## Survey of density and lattice parameter a in crystals of space group Pa-3

For this screening we calculated the density and lattice parameter a of 10 crystals of space group Pa-3 using GFN1-xTB as implemented in tblite, and the results are collected in the table.

| crystal | density (g/cm³) | a (Å) |
|---|---|---|
| TiS2 | 3.8 | 5.8309 |
| ZrS2 | 4.1 | 6.2961 |
| AlAs | 4.4 | 6.7693 |
| InP | 5.1 | 7.2588 |
| GaAs | 5.4 | 7.0706 |
| ZrSe2 | 5.9 | 6.5460 |
| InAs | 6.6 | 7.2734 |
| RuO2 | 7.6 | 4.8852 |
| PtSe2 | 9.7 | 6.2280 |
| WSe2 | 9.8 | 6.1382 |

There is no clear link between the density and the lattice parameter a in these results. Of all the crystals, 3 contain arsenic. Their mean lattice parameter a is 7.0378 Å, against 6.1690 Å for the remaining ones.